Crystals of space group I-4: volume per atom, formation energy, minimum direct gap and density

In this experiment the volume per atom, formation energy, minimum direct gap and density of 9 crystals of space group I-4 were computed with LDA, and CP2K was used for all runs. The table collects the results.

```
crystal    volume per atom (Å³)  formation energy (eV/atom)  minimum direct gap (eV)  density (g/cm³)
Al2HgTe4                 30.929                     -0.3929                     1.38              5.9
AlGaCu2S4                17.729                     -0.8583                     1.25              4.1
Mg2SiSnN4                11.944                     -1.0204                     2.90              4.4
Si9C                     17.136                      0.0579                     1.06              2.6
MgCdPb2P4                25.382                     -0.0137                     0.19              5.5
Si4GeC5                  10.338                     -0.1291                     2.09              3.9
BNO4                      7.779                     -1.1344                     6.65              3.2
AlGa4As5                 22.235                     -0.3634                     0.76              5.1
YInAg2Se4                27.497                     -0.6681                     0.93              5.6
```

Of all crystals in the table, BNO4 has the largest minimum direct gap, at 6.65 eV, and MgCdPb2P4 the smallest, at 0.19 eV. In most pairs of crystals, the one with the larger volume per atom has the smaller minimum direct gap. Al2HgTe4 and AlGa4As5 go against this tendency: Al2HgTe4 has the larger volume per atom (30.929 Å³ against 22.235 Å³), yet its minimum direct gap is larger, 1.38 eV against 0.76 eV.